# Band gap and ionisation energy of films that contain antimony

The table below holds the band gap and ionisation energy for 8 films that contain antimony. All values are computed with PBEsol in VASP. I took the crystal structures as relaxed with r2SCAN and did not relax them again.

```
crystal,crystal structure,film,band gap (eV),ionisation energy (eV)
Al6SbAs3P2(010),Cm,6.1 Å,0.9,5.3
AlGa2In2Sb5(11-20),R3m,9.0 Å,0.7,4.7
GaSb(10-10),wurtzite,15.2 Å,0.4,4.5
Ga2SbAs(11-20),P3m1,10.6 Å,0.8,4.8
PbSbAsO6(11-20),P312,5.2 Å,3.0,6.6
In6SbAs2P3(10-10),P31m,19.5 Å,0.5,4.8
CdSiSbN(11-20),P3m1,5.9 Å,0.8,4.9
InSb(110),zinc blende,9.3 Å,0.7,4.6
```

On the whole, a larger band gap goes with a higher ionisation energy in this table. Compare AlGa2In2Sb5(11-20) with In6SbAs2P3(10-10). With 0.7 eV against 0.5 eV, AlGa2In2Sb5(11-20) has a larger band gap, yet its ionisation energy of 4.7 eV is lower than the 4.8 eV of In6SbAs2P3(10-10). In this table PbSbAsO6(11-20) reaches the largest band gap, 3.0 eV, while GaSb(10-10) has the smallest band gap, 0.4 eV.